The following table gives change in volume per atom and density of states near the Fermi level for each of 8 point defects in crystals that contain lanthanum, as calculated at the PBEsol level in Quantum ESPRESSO.

| crystal | crystal structure | defect | change in volume (%) | DOS within 0.4 eV of the Fermi level (states/eV per atom) |
|---|---|---|---|---|
| LaCo2P2 | I4/mmm | 10% Cl | 0.213 | 0.8 |
| La2MgNi2 | P4/mbm | 25% Zn | 4.515 | 0.8 |
| La3InN | Pm-3m | 25% C | 1.649 | 0.6 |
| LaIn5Rh | P4/mmm | Hg-doped, cell of 28 atoms | −0.372 | 0.4 |
| LaC2 | I4/mmm | Y-doped, cell of 24 atoms | −2.247 | 0.3 |
| LaAuSn | P6_3mc | 25% Li, +1.2% biaxial strain in the (0001) plane | 0.189 | 0.2 |
| La2H5 | I4_1/amd | 5% F | 0.234 | 0.2 |
| LaB6 | Pm-3m | Ba-doped, cell of 56 atoms | 0.939 | 0.1 |

For these crystals, knowing the change in volume per atom says little about the density of states near the Fermi level.